Volume per atom, net spin moment per atom and formation energy of crystals that contain chromium

The volume per atom, net spin moment per atom and formation energy of 6 crystals that contain chromium were calculated with rSCAN in VASP 6.6.1, and the results are collected in the following table.

```
crystal	structure	volume per atom (Å³)	net moment per atom (μB)	formation energy (eV/atom)
TaCrC2	P4/mmm	10.3	0.6	-0.350
NbCrC2	R-3m	10.2	0.6	-0.248
CrFePdPt	Pmm2	14.2	0.0	-0.241
CrFeAuPt	Pmm2	14.9	0.0	-0.169
CrFeNiPt	Pmm2	12.8	0.0	-0.165
TaCrC2	R-3m	10.2	0.6	-0.350
```

The 3 crystals that contain platinum have a mean formation energy of -0.192 eV/atom, compared with -0.316 eV/atom for the others. A larger net spin moment per atom is, for most entries, accompanied by a lower formation energy.